Crystals of two elements: mean nearest-neighbour distance and density

Below are the mean nearest-neighbour distance and density of 9 crystals of two elements. We calculated them with LDA, using GPAW 26.7.0. One column is different: the mean atomic mass is taken from the formula, not from the calculations.

| crystal | structure | mean nearest-neighbour distance (Å) | mean atomic mass (u) | density (g/cm³) |
|---|---|---|---|---|
| BeAl | WC type | 2.5092 | 18.00 | 2.417 |
| Al2Ru | Fddd | 2.5482 | 51.68 | 6.391 |
| SiSe2 | P6_3/mmc | 2.5381 | 62.01 | 5.335 |
| NbSe | Pm-3m | 2.4764 | 85.94 | 7.048 |
| InNi | CsCl type | 2.6492 | 86.76 | 10.065 |
| Ge7Pb | Pmm2 | 2.4675 | 89.45 | 6.152 |
| In2Cu | antifluorite | 2.6684 | 97.73 | 8.322 |
| TaGe2 | I4/mmm | 2.7291 | 108.74 | 11.623 |
| ReW | CsCl type | 2.6821 | 185.03 | 20.685 |

On the whole, a crystal with a higher density also has a larger mean nearest-neighbour distance. This is a tendency, not a law. NbSe and SiSe2 break the pattern. With 7.048 g/cm³ against 5.335 g/cm³, NbSe has the higher density. Its mean nearest-neighbour distance of 2.4764 Å is smaller than the 2.5381 Å of SiSe2. Of all the crystals here, TaGe2 has the largest mean nearest-neighbour distance: 2.7291 Å. At the other end sits Ge7Pb, with 2.4675 Å.